Listed here are the density of states near the Fermi level, defect formation energy and maximum shift of a host atom of 11 point defects in crystals that contain oxygen. Each value was computed with PBEsol in the unnamed code.

```
crystal,crystal structure,defect,DOS within 0.4 eV of the Fermi level (states/eV per atom),defect formation energy (eV),max. shift of a host atom (Å)
Fe2O3,R-3c,"Li interstitial, cell of 41 atoms",0.7,-1.1,0.2
MnCrO4,Cmmm,"O vacancy (next to 2 Cr and 1 Mn), cell of 23 atoms",0.4,3.2,0.2
Zr4O,R-3,"O vacancy (site 2 of 2), cell of 29 atoms",0.8,0.0,0.0
InFe3O6,R3,"Fe-on-In antisite, cell of 40 atoms",0.7,0.8,0.2
Ag5Pb2O6,P-31m,"Pb-on-Ag antisite (3-fold site), cell of 26 atoms",0.2,-0.7,0.5
Sc6In2O,Fm-3m,"O vacancy, cell of 35 atoms",1.0,6.4,0.0
Hf2CO,R-3m,"Hf vacancy, cell of 27 atoms",0.2,2.5,0.2
NbVO4,Imm2,"V vacancy, cell of 23 atoms",0.3,2.7,0.3
LaCu7O12,Im-3,"O vacancy, cell of 39 atoms",0.5,1.1,0.2
Ba6Bi3O2,I4/mmm,"O vacancy, cell of 32 atoms",0.5,3.9,0.4
RuO2,rutile,"O vacancy, cell of 23 atoms",0.7,2.2,0.0
```

Where the maximum shift of a host atom is larger, the density of states near the Fermi level is mostly lower. Not every pair fits. For the O vacancy in Ba6Bi3O2 the maximum shift of a host atom is 0.4 Å, for the Hf vacancy in Hf2CO it is 0.2 Å, so the O vacancy in Ba6Bi3O2 has the larger maximum shift of a host atom. Its density of states near the Fermi level, 0.5 states/eV per atom, is still higher than that of the Hf vacancy in Hf2CO, 0.2 states/eV per atom. Defect energies are for neutral defects. Atoms are taken from or given to the pure elements.